The density of states near the Fermi level and substitution energy of zirconium-doped crystals

Calculations with r2SCAN, performed in GPAW, provide the density of states near the Fermi level and substitution energy of 8 zirconium-doped crystals, which are shown in the table.

```
crystal    crystal structure                      defect  DOS within 0.4 eV of the Fermi level (states/eV per atom)  substitution energy (eV)
Li                       bcc  Zr-doped, cell of 54 atoms                                                      0.497                      2.08
TaNbCo6                Fm-3m  Zr-doped, cell of 32 atoms                                                      0.847                      0.38
NbSi2                 P6_422  Zr-doped, cell of 27 atoms                                                      0.286                      0.11
WMo2               CdI2 type  Zr-doped, cell of 27 atoms                                                      0.536                     -0.12
Ti4Nb3Al9             P4/mmm  Zr-doped, cell of 32 atoms                                                      0.574                     -0.13
TaSi2                 P6_422  Zr-doped, cell of 27 atoms                                                      0.268                     -0.19
HfZn2            cubic Laves  Zr-doped, cell of 24 atoms                                                      0.877                     -0.22
HfTa2C3                 Immm  Zr-doped, cell of 30 atoms                                                      0.255                     -0.76
```

The substitution energy ranges from -0.76 eV for Zr-doped HfTa2C3 to 2.08 eV for Zr-doped Li. In this table, the density of states near the Fermi level and the substitution energy show no clear relation to each other.

The defect energies are for neutral defects, with atoms exchanged with the pure elements.